Log entry: distance to the site's neighbours and change in volume per atom of point defects in crystals that contain bismuth

Below are the distance to the site's neighbours and change in volume per atom for 8 point defects in crystals that contain bismuth. I computed every value with CHGNet 0.3.0+D3(BJ) in the chgnet package.

```
crystal       crystal structure                      defect  mean distance to neighbours (Å)  change in volume (%)
Li2NbBiO6                   R-3   W-doped, cell of 40 atoms                           1.9577                  -0.4
BiTeF                    P6_3mc  Sb-doped, cell of 24 atoms                           3.0428                  -0.4
Bi2Sb2Te3Se3                R3m  Pb-doped, cell of 30 atoms                           3.1151                  -0.5
LaBi2IO4                 P4/mmm  Mg-doped, cell of 32 atoms                           2.0595                  -0.7
BiSb3Te6                    R3m  Si-doped, cell of 30 atoms                           3.0565                  -0.7
BiSb5Te6                   P3m1                    6.67% Ge                           2.6830                  -0.8
Bi3SbTe6                    R3m                    16.7% Sn                           3.1016                  -1.1
BiF5                       I4/m  Ir-doped, cell of 24 atoms                           1.9147                  -4.1
```

The distance to the site's neighbours does not follow the change in volume per atom in any obvious way here.